## Maximum shift of a host atom and defect formation energy of point defects in crystals that contain tantalum

This memo reports maximum shift of a host atom and defect formation energy for 7 point defects in crystals that contain tantalum. All values come from MACE-MPA-0+D3(BJ) calculations in MACE 0.3.16.

```
crystal    crystal structure                                      defect  max. shift of a host atom (Å)  defect formation energy (eV)
Ba2TaAlO6              Fm-3m                Al vacancy, cell of 39 atoms                          0.101                         11.50
YTaO4                   P2/c   O vacancy (3-fold site), cell of 23 atoms                          0.108                          6.50
Lu2TaNbO8                 P2   O vacancy (site 1 of 4), cell of 23 atoms                          0.108                          6.19
Li2TaNbO6                 R3  Li vacancy (site 2 of 2), cell of 39 atoms                          0.109                          4.44
LaTaO4                P2_1/c           Cu interstitial, cell of 25 atoms                          0.208                          3.13
Y2TaNbO8                  C2            O interstitial, cell of 25 atoms                          0.596                          1.35
TaInO4                  P2/c         Ta-on-In antisite, cell of 24 atoms                          0.165                         -1.59
```

The maximum shift of a host atom ranges from 0.101 Å for the Al vacancy in Ba2TaAlO6 up to 0.596 Å for the O interstitial in Y2TaNbO8. A higher defect formation energy usually goes with a smaller maximum shift of a host atom in this set. The trend fails for the Cu interstitial in LaTaO4 against the Ta-on-In antisite in TaInO4: the Cu interstitial in LaTaO4 leads in defect formation energy (3.13 eV against -1.59 eV), but its maximum shift of a host atom is larger (0.208 Å against 0.165 Å).

All defects are neutral, and their energies refer to atoms exchanged with the pure elements.